**Band gap on the k-point mesh and net spin moment per atom in a set of crystals of space group Fmmm**

The band gap on the k-point mesh and net spin moment per atom shown here for 9 crystals of space group Fmmm were obtained by calculation, with r2SCAN as the method and VASP as the program. Before these calculations, the structures had been relaxed with a different method, PBE+U. A gap below 0.1 eV counts as zero. The mean atomic mass in the table is taken from the formula rather than from the calculations.

| crystal | mean atomic mass (u) | gap on the k-point mesh (eV) | net moment per atom (μB) |
|---|---|---|---|
| NaCr3AgO7 | 33.24 | 0.0 | 0.50 |
| Li2V3O7 | 23.22 | 0.0 | 0.25 |
| Ba2Sc2CoO6 | 47.23 | 0.0 | 0.23 |
| Ba2InNiO5 | 58.69 | 0.0 | 0.22 |
| Ba2LaFe3O7 | 53.32 | 0.1 | 0.08 |
| Ba4La2Fe6O13 | 54.81 | 0.6 | 0.00 |
| Sr4In2Fe2O9 | 49.16 | 1.7 | 0.00 |
| Sr2LiFe3O6 | 37.14 | 0.0 | 0.00 |
| NaLiV3O7 | 24.56 | 0.4 | 0.00 |

- Averaged over the 4 crystals that contain iron, the net spin moment per atom comes to 0.02 μB. For the remaining crystals the mean is 0.24 μB.
- On the whole, crystals with a larger band gap on the k-point mesh have a smaller net spin moment per atom, though there are exceptions.
- Ba2LaFe3O7 does not fit this tendency: its band gap on the k-point mesh is larger than that of Sr2LiFe3O6 (0.1 eV against 0.0 eV), yet its net spin moment per atom is larger (0.08 μB against 0.00 μB).

A calculation of this kind does not establish that each crystal can be made, and some of these are known only on paper.